The values in the table below are the maximum zone-centre phonon frequency without LO shift and estimated Vickers hardness of 12 crystals that contain aluminium, calculated with PET-OMat-S+D3(BJ) using UPET.

| crystal | structure | max. phonon at Γ, no LO shift (cm⁻¹) | estimated Vickers hardness (GPa) |
|---|---|---|---|
| Al4B3P7 | Cm | 717.0 | 10.46 |
| AlGa4P5 | R3m | 458.4 | 7.57 |
| AlP | zinc blende | 442.8 | 7.20 |
| AlGa5As2P4 | Cm | 425.1 | 6.97 |
| Al4AsP3 | R3m | 464.0 | 6.75 |
| Al3AsP2 | Imm2 | 441.1 | 6.62 |
| Al2AsP | Pmn2_1 | 435.3 | 6.42 |
| AlGa2SbP2 | Cm | 432.8 | 6.09 |
| AlGaSbP | Pmm2 | 404.3 | 5.47 |
| Al2InAs2P | I-4m2 | 404.4 | 5.22 |
| AlIn4As5 | I-4m2 | 340.9 | 4.13 |
| Al2InSb2As | Cm | 342.6 | 4.00 |

Of all the crystals in the table, Al4B3P7 has the highest maximum zone-centre phonon frequency without LO shift, at 717.0 cm⁻¹, while AlIn4As5 has the lowest, at 340.9 cm⁻¹. The maximum zone-centre phonon frequency without LO shift and the estimated Vickers hardness broadly go together here, so that a higher maximum zone-centre phonon frequency without LO shift usually comes with a higher estimated Vickers hardness. Not every pair fits, though. Al4AsP3 has a maximum zone-centre phonon frequency without LO shift of 464.0 cm⁻¹ and AlP one of 442.8 cm⁻¹, so Al4AsP3 is the one with the higher maximum zone-centre phonon frequency without LO shift, and still its estimated Vickers hardness of 6.75 GPa is lower than the 7.20 GPa of AlP. I also found Al3AsP2 and AlGa5As2P4 running the other way. The maximum zone-centre phonon frequency without LO shift of Al3AsP2 is higher than that of AlGa5As2P4, 441.1 cm⁻¹ versus 425.1 cm⁻¹, and yet the estimated Vickers hardness of Al3AsP2 is lower, at 6.62 GPa versus 6.97 GPa. If you separate out the 3 crystals that contain indium, their mean maximum zone-centre phonon frequency without LO shift is 362.6 cm⁻¹, against 469.0 cm⁻¹ for the remaining ones.